## Computed outward shift of the neighbours and maximum atomic spin moment for point defects in crystals that contain fluorine

Using VASP with LDA, the outward shift of the neighbours and maximum atomic spin moment were calculated for 6 point defects in crystals that contain fluorine, and the results are collected below.

\begin{tabular}{lrrrr}
\hline
crystal & crystal structure & defect & mean outward shift of neighbours (Å) & max. spin moment of an atom (μB) \\
\hline
NiPtF6 & R-3 & Ni vacancy, cell of 31 atoms & 0.061 & 1.6 \\
Na2FeCoF6 & C2/m & Na vacancy, cell of 29 atoms & 0.110 & 3.8 \\
MgZnF4 & Cmmm & Mg vacancy, cell of 23 atoms & 0.128 & 0.2 \\
SrF2 & fluorite & Sr vacancy, cell of 23 atoms & 0.148 & 0.2 \\
Sr2CaF6 & P-3m1 & Ca vacancy, cell of 35 atoms & 0.186 & 0.2 \\
Li3FeF6 & P-31m & F vacancy, cell of 29 atoms & 0.198 & 4.0 \\
\hline
\end{tabular}

Comparing outward shift of the neighbours with maximum atomic spin moment across the table reveals no clear trend.